# A table of effective electron mass, band gap and electron affinity for single layers

Here we look at 7 single layers. Their effective electron mass, band gap and electron affinity, as listed below, are results of calculations with optB88-vdW, performed in SIESTA.

| crystal | electron mass (mₑ) | band gap (eV) | electron affinity (eV) |
|---|---|---|---|
| ZrHfO4 | 1.401 | 4.35 | 3.6 |
| SnO2 | 0.362 | 2.41 | 6.1 |
| Zr2HfSnO8 | 0.378 | 2.35 | 5.7 |
| ZrSnO4 | 0.350 | 2.28 | 5.9 |
| WS2 | 0.338 | 1.83 | 4.2 |
| GaSe | 0.153 | 1.75 | 4.3 |
| GaTe | 0.292 | 1.46 | 4.0 |

The electron affinity does not follow the band gap in any clear way here. The 3 crystals that contain tin have a mean electron affinity of 5.9 eV, while the others have a mean of 4.0 eV.